For 14 films with (0001) faces, mean nearest-neighbour distance and surface energy were computed with SevenNet 0.13.0 at the SevenNet-0 level and are collected below.

| crystal | crystal structure | film | mean nearest-neighbour distance (Å) | surface energy (J/m²) |
|---|---|---|---|---|
| Ti2O3(0001) | R-3c | 6.9 Å | 1.94 | 1.15 |
| SnO2(0001) | P3_121 | 10.6 Å | 1.96 | 0.50 |
| TaNb2Ru9(0001) | P-3m1 | 20.0 Å | 2.68 | 2.08 |
| AgAu2(0001) | CdI2 type | 14.1 Å | 2.92 | 0.53 |
| Ni(0001) | hcp | 10.2 Å | 2.48 | 1.68 |
| InCu3O2(0001) | R-3m | 13.0 Å | 1.94 | 0.25 |
| Co(0001) | hcp | 17.8 Å | 2.47 | 1.82 |
| TaCo3(0001) | R-3m | 16.4 Å | 2.50 | 1.91 |
| Sc3Al(0001) | P6_3/mmc | 5.0 Å | 3.05 | 1.32 |
| CrSi2(0001) | P6_222 | 8.4 Å | 2.42 | 1.51 |
| Al2O3(0001) | R-3c | 8.7 Å | 1.80 | 1.53 |
| Ag(0001) | hcp | 7.1 Å | 2.94 | 0.74 |
| Fe2S3(0001) | R-3c | 7.0 Å | 2.26 | 0.29 |
| SiO2(0001) | P3_221 | 7.3 Å | 1.59 | 2.21 |

Among all entries, SiO2(0001) has the highest surface energy at 2.21 J/m², while InCu3O2(0001) has the lowest at 0.25 J/m². No clear relation between mean nearest-neighbour distance and surface energy is apparent in this table.